# Computed electron affinity and ionisation energy for films that contain zirconium

Below are 11 films that contain zirconium. The electron affinity and ionisation energy shown for them are HSE06 results from VASP. The structures were relaxed beforehand. That was done with PBEsol.

| crystal | crystal structure | film | electron affinity (eV) | ionisation energy (eV) |
|---|---|---|---|---|
| ZrNF(110) | half-Heusler | 9.1 Å | 1.5 | 5.536 |
| ZrSiC2(11-20) | R3m | 9.9 Å | 2.5 | 3.979 |
| ZrTiO4(100) | Pmn2_1 | 3.9 Å | 2.8 | 8.666 |
| ZrO2(100) | Pca2_1 | 10.5 Å | 3.2 | 8.334 |
| ZrGeTe(100) | P4/nmm | 11.6 Å | 4.1 | 4.252 |
| ZrInAgTe3(010) | P2_1/m | 4.1 Å | 4.1 | 5.718 |
| Zr5Ti5Se2O18(100) | – | 10 Å, Se at the surface | 4.2 | 7.716 |
| Zr5Ti5S2O18(100) | – | 10 Å, S at the surface | 4.3 | 8.063 |
| ZrPtSn2Te8(110) | – | 11 Å, Zr at the surface | 4.7 | 5.157 |
| ZrSe2(100) | P2_1/c | 12.8 Å | 5.0 | 5.960 |
| ZrHfSe4(100) | I-4m2 | 10.5 Å | 5.1 | 6.239 |

In the table, ZrTiO4(100) has the highest ionisation energy. That value is 8.666 eV. At the other end sits ZrSiC2(11-20), with 3.979 eV. Put the electron affinity next to the ionisation energy. No clear pattern shows up in this set. Take the 4 crystals that contain oxygen as one group. Their ionisation energy averages 8.195 eV. Everything else averages 5.263 eV.